Formation energy and effective hole mass computed for crystals of three elements

Here are 12 crystals of three elements with their formation energy and effective hole mass. The values were calculated with LAK, using VASP. I should add that the mean atomic mass was not calculated in the runs. You get it from the formula alone.

```
crystal           mean atomic mass (u)  formation energy (eV/atom)  hole mass (mₑ)
Sr3AsBr3 (Pm-3m)                    82                       -2.17           0.446
B2PN (P-4m2)                        17                       -0.31           0.290
B3SbO6 (C2)                         25                       -2.35           2.469
LaScO3 (R-3c)                       46                       -3.90           0.900
HfSnO4 (R-3m)                       60                       -2.77           1.126
HfSnS4 (Imma)                       71                       -1.13           0.813
YSc2N3 (I4/mmm)                     37                       -1.97           0.377
Ga4As3P (Cm)                        67                       -0.49           0.187
Al4As3P (P-43m)                     45                       -0.62           0.306
Ga3In2As5 (Imm2)                    81                       -0.46           0.095
K4ICl3 (Pm-3m)                      49                       -2.13           1.327
K4I3Cl (Pm-3m)                      72                       -1.91           1.107
```

The effective hole mass is largest for B3SbO6 (2.469 mₑ) and smallest for Ga3In2As5 (0.095 mₑ). The formation energy and the effective hole mass mostly move in opposite directions here, with a higher formation energy usually meaning a smaller effective hole mass. An example that does not fit is K4ICl3, whose formation energy of -2.13 eV/atom is higher than the -3.90 eV/atom of LaScO3, while its effective hole mass, at 1.327 mₑ, is larger than the 0.900 mₑ of LaScO3. The 3 crystals that contain oxygen have a mean effective hole mass of 1.498 mₑ, the others one of 0.550 mₑ.